The entries in the table are the maximum gap near the Fermi level, change in volume per atom and distance to the site's neighbours of 9 point defects in crystals that contain gallium, computed with r2SCAN in the unnamed code.

| crystal | crystal structure | defect | max. gap near the Fermi level (eV) | change in volume (%) | mean distance to neighbours (Å) |
|---|---|---|---|---|---|
| Al2Ga2As3P | P-4m2 | C-doped, cell of 32 atoms | 1.4 | -3.4 | 2.0149 |
| AlGa2In3P6 | Cm | C-doped, cell of 36 atoms | 1.4 | -2.6 | 2.1566 |
| GaInAsP | I2_12_12_1 | 12.5% Cd | 0.9 | -0.2 | 2.5908 |
| AlGa3In2As6 | P3m1 | Mg-doped, cell of 48 atoms | 0.4 | 0.5 | 2.5610 |
| Zn2GaNO2 | Cmc2_1 | Ge-doped, cell of 36 atoms | 1.5 | 0.8 | 1.8342 |
| YGaO3 | P6_3cm | Ge-doped, cell of 30 atoms | 3.2 | 0.9 | 1.9349 |
| Ga2O3 | C2/m | F-doped, cell of 30 atoms | 2.7 | 2.5 | 2.0924 |
| GaN | zinc blende | Sb-doped, cell of 32 atoms | 1.4 | 3.6 | 2.2085 |
| GaP | zinc blende | 12.5% Bi | 0.8 | 6.3 | 2.5725 |

The change in volume per atom ranges from -3.4 % for C-doped Al2Ga2As3P to 6.3 % for GaP with 12.5% Bi. Between the change in volume per atom and the distance to the site's neighbours there is no clear relation in this table. Among the entries, 3 crystals contain aluminium. Their change in volume per atom averages -1.8 %, while the others average 2.3 %.